# Table of band gaps for crystals of space group R3m that contain phosphorus

None of the numbers below were measured. The band gaps of these 11 crystals of space group R3m that contain phosphorus were calculated with r2SCAN in VASP. These calculations start from structures that had already been relaxed with another method, PBEsol. The mean atomic mass is simply worked out from the formula, not calculated like the other properties.

| crystal | band gap (eV) | mean atomic mass (u) |
|---|---|---|
| Hg2PI | 0.000 | 140 |
| In5As4P | 0.277 | 90 |
| CdSnAsP | 0.000 | 84 |
| AlGa4Sb3P2 | 0.000 | 73 |
| GaInAsP | 0.314 | 73 |
| Ga2AsP | 1.462 | 61 |
| Al4In3As4P3 | 1.301 | 60 |
| Ga4InP5 | 1.537 | 55 |
| B4SbAs2P | 0.557 | 43 |
| Al2Ga3P5 | 1.797 | 42 |
| Li3AgPCl | 2.490 | 33 |

There is a clear tendency here for a higher mean atomic mass to come with a smaller band gap. Not every crystal fits. In5As4P has a mean atomic mass of 90 u and AlGa4Sb3P2 one of 73 u, so the mean atomic mass of In5As4P is higher. Yet the band gap of In5As4P is larger: 0.277 eV against 0.000 eV.